For 14 gallium-doped crystals that contain germanium, the substitution energy and maximum gap near the Fermi level given here were obtained from calculations with PBE, performed in Quantum ESPRESSO 7.5.

| crystal | crystal structure | defect | substitution energy (eV) | max. gap near the Fermi level (eV) |
|---|---|---|---|---|
| Si7Ge5 | P3m1 | Ga-doped, cell of 36 atoms | 0.247 | 0.397 |
| Si2Ge | P-3m1 | Ga-doped, cell of 24 atoms | 0.436 | 0.405 |
| Si5Ge | Imm2 | Ga-doped, cell of 30 atoms | 0.509 | 0.555 |
| Si3Ge | Pm | Ga-doped, cell of 24 atoms | 0.527 | 0.283 |
| Ge2SiN4 | Cc | Ga-doped, cell of 28 atoms | 0.541 | 2.362 |
| Si9Ge | Cm | Ga-doped, cell of 30 atoms | 0.636 | 0.625 |
| Si2GeN4 | Cc | Ga-doped, cell of 28 atoms | 0.692 | 3.310 |
| GeSiC2 | R3m | Ga-doped, cell of 28 atoms | 0.692 | 0.271 |
| SiGe2SnO8 | Cmm2 | Ga-doped, cell of 24 atoms | 0.855 | 1.664 |
| HfGeO4 | Cmmm | Ga-doped, cell of 24 atoms | 0.947 | 1.965 |
| Si3Ge3N8 | Cc | Ga-doped, cell of 28 atoms | 1.030 | 3.209 |
| SiGeO4 | Cmmm | Ga-doped, +1.6% biaxial strain in the (001) plane, cell of 24 atoms | 1.087 | 2.743 |
| Si3GeSn2N8 | Imm2 | Ga-doped, cell of 28 atoms | 1.674 | 1.197 |
| Si3GeO8 | P1 | Ga-doped, cell of 24 atoms | 5.580 | 4.410 |

The values of the substitution energy span the interval between 0.247 eV, found for Ga-doped Si7Ge5, and 5.580 eV, found for Ga-doped Si3GeO8. A higher substitution energy is, for the most part, accompanied by a larger maximum gap near the Fermi level. A counterexample is provided by Ga-doped Si3GeSn2N8 and Ga-doped Si2GeN4. With a substitution energy of 1.674 eV, Ga-doped Si3GeSn2N8 exceeds the 0.692 eV of Ga-doped Si2GeN4 in this respect, yet its maximum gap near the Fermi level is smaller: 1.197 eV, as opposed to 3.310 eV for Ga-doped Si2GeN4. A further exception is found for Ga-doped GeSiC2 and Ga-doped Si5Ge: Ga-doped GeSiC2 has the higher substitution energy of the two (0.692 eV against 0.509 eV), yet its maximum gap near the Fermi level of 0.271 eV is smaller than that of Ga-doped Si5Ge (0.555 eV).